**Data set of crystals of space group R-3: effective electron mass, minimum direct gap and effective hole mass**

The effective electron mass, minimum direct gap and effective hole mass listed here for 6 crystals of space group R-3 are calculated values. We obtained them with PBEsol in GPAW. The structures used here are not relaxed with the same method. They were relaxed earlier with r2SCAN.

```
crystal   electron mass (mₑ)  minimum direct gap (eV)  hole mass (mₑ)
MgCdC2S6                 0.5                    1.336           1.093
NbGaCl6                  0.7                    1.259           1.430
NbGaBr6                  0.4                    0.747           1.259
SnPbB2O6                 0.5                    3.804           1.719
AlInO3                   0.3                    2.771           2.119
TeSO6                    0.5                    1.476           2.055
```

AlInO3 has the largest effective hole mass in the table, at 2.119 mₑ. The smallest effective hole mass belongs to MgCdC2S6, at 1.093 mₑ. Across the table, a larger minimum direct gap tends to go with a larger effective hole mass. Compare MgCdC2S6 with NbGaCl6. Although MgCdC2S6 has the larger minimum direct gap (1.336 eV, against 1.259 eV), its effective hole mass of 1.093 mₑ is smaller than the 1.430 mₑ of NbGaCl6. Of the crystals in the table, 3 contain oxygen. Their effective hole mass averages 1.964 mₑ, while the other crystals average 1.261 mₑ.